**Crystals of two elements: elastic constant C33, Young's modulus, longitudinal speed of sound and volume per atom**

This table holds the elastic constant C33, Young's modulus, longitudinal speed of sound and volume per atom of 15 crystals of two elements. The numbers come from PET-OMAD-S calculations run in UPET.

| crystal | structure | C33 (GPa) | Young's modulus (GPa) | longitudinal speed of sound (km/s) | volume per atom (Å³) |
|---|---|---|---|---|---|
| NbB2 | P6/mmm | 344.62 | 444 | 8.462 | 9.11 |
| NiCu | R-3m | 333.97 | 201 | 5.552 | 10.76 |
| AlF3 | R-3c | 159.47 | 114 | 6.051 | 11.19 |
| CuIr | P4/mmm | 271.10 | 221 | 4.562 | 12.85 |
| V2Pd | P4/nmm | 233.70 | 140 | 5.476 | 13.52 |
| WP | WC type | 481.85 | 319 | 5.723 | 14.24 |
| NbSi2 | P6_422 | 361.95 | 286 | 7.466 | 14.40 |
| CaCu5 | P6/mmm | 187.20 | 116 | 4.799 | 14.48 |
| TaIr | P4/mmm | 479.12 | 285 | 4.609 | 15.61 |
| Si3Ge7 | R3m | 142.79 | 108 | 5.335 | 21.81 |
| MgSe | R3m | 67.85 | 29 | 4.277 | 26.15 |
| Ca2As | I4/mmm | 115.28 | 75 | 5.058 | 26.37 |
| WS3 | P6/mmm | 209.43 | 98 | 5.434 | 26.99 |
| InAs | wurtzite | 98.68 | 63 | 3.901 | 28.27 |
| SiSn7 | P3m1 | 79.27 | 50 | 3.542 | 32.71 |

Of all crystals in the table, NbB2 has the highest Young's modulus (444 GPa). MgSe has the lowest Young's modulus (29 GPa). Compare the Young's modulus and elastic constant C33 columns. Mostly, where the Young's modulus is higher, the elastic constant C33 is higher too.

Not all crystals follow it. NbB2 has a higher Young's modulus than TaIr, 444 GPa versus 285 GPa. Its elastic constant C33, however, is lower: 344.62 GPa versus 479.12 GPa. AlF3 and WS3 are also an exception. AlF3 has the higher Young's modulus (114 GPa against 98 GPa). But its elastic constant C33 is lower: 159.47 GPa against 209.43 GPa.